Listed here are 10 crystals that contain titanium together with their Poisson's ratio, bulk modulus and volume per atom. The calculations used PET-OMat-S as implemented in UPET 0.3.1.

```
crystal	structure	Poisson's ratio	bulk modulus (GPa)	volume per atom (Å³)
CsTi2P2	I4/mmm	0.29	31	27.1
Ti3PtSi4	Pm	0.33	139	15.0
TiTaSi3Ge	C2	0.21	152	14.9
TiNb5Co8Ag2	P2/m	0.36	174	14.1
Hf3TiMo8	P-4m2	0.36	197	17.8
TiTaNbMo3	Cmm2	0.39	198	16.6
TiB2	P6/mmm	0.13	248	8.6
Hf3Ti4N7	Immm	0.26	253	10.6
Ti2TaN3	R32	0.22	278	10.2
TiW2CN2	Amm2	0.25	319	10.3
```

Crystals with a higher Poisson's ratio mostly have a larger volume per atom as well. TiNb5Co8Ag2 and CsTi2P2 go against this: TiNb5Co8Ag2 has the higher Poisson's ratio of the two (0.36 against 0.29), yet its volume per atom is smaller, 14.1 Å³ against 27.1 Å³. Poisson's ratio ranges from 0.13 for TiB2 up to 0.39 for TiTaNbMo3.